### Calculated shear modulus, bulk modulus, maximum zone-centre phonon frequency without LO shift and density of crystals of space group Pmmm

The shear modulus, bulk modulus, maximum zone-centre phonon frequency without LO shift and density given here for 12 crystals of space group Pmmm are calculated values, obtained with SevenNet-l3i5 in SevenNet.

| crystal | shear modulus (GPa) | bulk modulus (GPa) | max. phonon at Γ, no LO shift (cm⁻¹) | density (g/cm³) |
|---|---|---|---|---|
| HfNb3O8 | 64.70 | 224.42 | 678.71 | 6.52 |
| FeCoNiPd | 67.26 | 162.62 | 249.26 | 9.46 |
| Zr2TiVC4 | 163.68 | 230.58 | 717.90 | 5.93 |
| Cd3CS | 10.98 | 55.56 | 653.17 | 5.95 |
| Al7Co4Pt | 64.43 | 140.11 | 420.06 | 5.69 |
| CoCuRu2 | 66.46 | 236.49 | 246.06 | 10.68 |
| Cd3Ni3Au2 | 30.97 | 125.20 | 195.31 | 11.57 |
| Ti2AlCu | 37.74 | 120.56 | 352.94 | 5.11 |
| KNaNbVO6 | 90.99 | 175.01 | 820.71 | 4.14 |
| Sc2ZrAs2S2 | 41.88 | 88.11 | 264.13 | 4.34 |
| HfV3O8 | 90.18 | 237.25 | 816.10 | 5.82 |
| TaW3Si8 | 96.79 | 212.63 | 463.70 | 9.50 |

A higher shear modulus is in general accompanied by a higher bulk modulus. One departure is seen for KNaNbVO6, whose shear modulus of 90.99 GPa is higher than the 66.46 GPa of CoCuRu2, while its bulk modulus of 175.01 GPa is lower than the 236.49 GPa of CoCuRu2.

Among the crystals listed, HfV3O8 has the highest bulk modulus, at 237.25 GPa, and Cd3CS the lowest, at 55.56 GPa. HfNb3O8 and Al7Co4Pt have nearly the same shear modulus (64.70 GPa and 64.43 GPa), but clearly different values of bulk modulus (224.42 GPa and 140.11 GPa).